**Crystals that contain ruthenium: densities of states near the Fermi level**

We ran PBE calculations in VASP on 9 crystals that contain ruthenium, and the table shows the resulting densities of states near the Fermi level. The crystal structures used here had been relaxed beforehand with PBEsol. The mean atomic mass is included for reference and is fixed by the formula, not by any calculation.

| crystal | DOS within 0.2 eV of the Fermi level (states/eV per atom) | mean atomic mass (u) |
|---|---|---|
| Ru2B3 (P6_3/mmc) | 0.205 | 46.9 |
| Sr2TiRuO6 (P4/mmm) | 0.349 | 42.0 |
| IrRuSi4 (R-3m) | 0.405 | 67.6 |
| Al2Cu3Ru3 (R-3m) | 0.721 | 68.5 |
| Ru3Mo (Imm2) | 0.852 | 99.8 |
| NbCo3Cu3Ru (P-4m2) | 0.926 | 70.2 |
| CuRu (P3m1) | 1.072 | 82.3 |
| Fe2Ni3Ru3 (Pmmm) | 1.087 | 73.9 |
| RuWGe2 (Heusler) | 1.111 | 107.5 |

RuWGe2 shows the highest density of states near the Fermi level in this set, 1.111 states/eV per atom, and Ru2B3 the lowest, 0.205 states/eV per atom. On the whole, the density of states near the Fermi level follows the mean atomic mass: where the mean atomic mass is higher, the density of states near the Fermi level tends to be higher too. One exception to this is Ru3Mo, which has a higher mean atomic mass than Fe2Ni3Ru3 (99.8 u against 73.9 u), yet its density of states near the Fermi level of 0.852 states/eV per atom is lower than the 1.087 states/eV per atom of Fe2Ni3Ru3.